### Young's modulus, elastic constant C33, mean nearest-neighbour distance and elastic constant C44 for a set of crystals that contain lead

We report calculated Young's modulus, elastic constant C33, mean nearest-neighbour distance and elastic constant C44 for 18 crystals that contain lead. Calculations used PET-MAD-S 1.6 in UPET.

| crystal | structure | Young's modulus (GPa) | C33 (GPa) | mean nearest-neighbour distance (Å) | C44 (GPa) |
|---|---|---|---|---|---|
| VGaPb2O6 | P4/mmm | 237.6 | 245.94 | 2.052 | 106.90 |
| GaPb2SbO6 | P4/mmm | 233.6 | 252.97 | 2.108 | 84.27 |
| AlPbS2F | P4/mmm | 154.4 | 192.75 | 2.331 | 58.14 |
| Zr10AlGaPb6 | P-31m | 145.2 | 164.63 | 2.897 | 53.74 |
| LaIr3Pb2 | P6/mmm | 168.1 | 314.35 | 2.829 | 49.34 |
| SnPb6S7 | R-3m | 70.8 | 77.99 | 2.976 | 42.11 |
| Mg4PbS5 | I4/mmm | 109.0 | 141.47 | 2.574 | 40.49 |
| CdPb3S4 | R-3m | 60.8 | 89.76 | 2.898 | 32.02 |
| SrPbF4 | R-3m | 79.1 | 111.45 | 2.522 | 30.01 |
| SiGe2Pb | R3m | 71.9 | 108.66 | 2.491 | 25.89 |
| GePb3C2 | P3m1 | 70.6 | 104.95 | 2.379 | 25.25 |
| Zn2Pb2As3P | R3m | 74.0 | 105.45 | 2.524 | 24.19 |
| ZnPbTe2 | R-3m | 48.9 | 79.19 | 2.993 | 22.85 |
| LiBe2GePb | P4/nmm | 42.2 | 126.24 | 2.545 | 17.88 |
| SnPb3 | P-4m2 | 33.4 | 43.50 | 2.939 | 16.32 |
| SiPb3 | R3m | 36.2 | 63.20 | 2.763 | 13.17 |
| Cs2SnPbCl6 | P4/mmm | 25.6 | 51.81 | 3.028 | 5.59 |
| Pb2SbBr | P4/mmm | 19.4 | 86.29 | 3.156 | 0.68 |

The data show a general trend of mean nearest-neighbour distance falling with increasing Young's modulus. Compared with GePb3C2, LaIr3Pb2 has a higher Young's modulus (168.1 GPa against 70.6 GPa), while its mean nearest-neighbour distance is larger (2.829 Å against 2.379 Å). Young's modulus is almost the same for SnPb6S7 and GePb3C2 (70.8 GPa, 70.6 GPa), whereas their mean nearest-neighbour distance values are 2.976 Å and 2.379 Å. The synthesisability of these crystals is outside the scope of such calculations. Some have not been prepared and are known only theoretically.